# Computed volume per atom, minimum optical phonon frequency and elastic constant C33, crystals that contain calcium

Listed below are 16 crystals that contain calcium with their volume per atom, minimum optical phonon frequency and elastic constant C33. All values were calculated with PET-OMat-S, using UPET.

```
crystal              volume per atom (Å³)  min. optical phonon at Γ (cm⁻¹)  C33 (GPa)
CaTa2O6 (P4_2/mnm)                 12.895                            41.21     373.36
Ba3CaMn4O12 (P-3m1)                12.988                          −202.75     258.12
CaAl2C2 (P-3m1)                    13.138                           195.93     235.09
CaCdFe4O8 (R3m)                    12.381                           110.87     224.19
Ca2MgNiO6 (P4/mmm)                 11.587                           −95.93     198.32
CaTiB4C4 (P4/m)                     9.406                           122.42     179.87
CaYFe2O5 (P4/mmm)                  12.598                          −134.46     140.21
CaMnFeP2 (I-4m2)                   14.713                           189.41      96.56
Ca3SeS2 (P-3m1)                    24.403                           104.69      94.74
Ca2Hg2SbAs (P4mm)                  31.508                            24.69      87.08
CaLi3MnAs3 (R-3)                   19.766                            85.87      73.49
CaMnCoP2 (I-4m2)                   14.766                           181.84      65.18
CaMnPb (P4/nmm)                    26.227                            56.07      61.37
CaPbTe2 (R-3m)                     34.374                            52.45      58.44
CaAl2SiPb (P3m1)                   24.699                            55.24      57.23
CaGa2Si2 (P4mm)                    24.231                            40.02      56.70
```

Of the crystals listed, CaTa2O6 has the highest elastic constant C33 (373.36 GPa). The lowest belongs to CaGa2Si2 (56.70 GPa). Broadly, as the elastic constant C33 rises here, the volume per atom falls. CaTa2O6 and CaTiB4C4 are an exception. The elastic constant C33 of CaTa2O6, 373.36 GPa, exceeds that of CaTiB4C4, 179.87 GPa, yet the volume per atom of CaTa2O6 is larger: 12.895 Å³ against 9.406 Å³. Any negative value among the phonon frequencies marks an imaginary mode, and so an unstable structure in this form. Calculations of this kind do not show whether all of these crystals can be made. Some exist only on paper.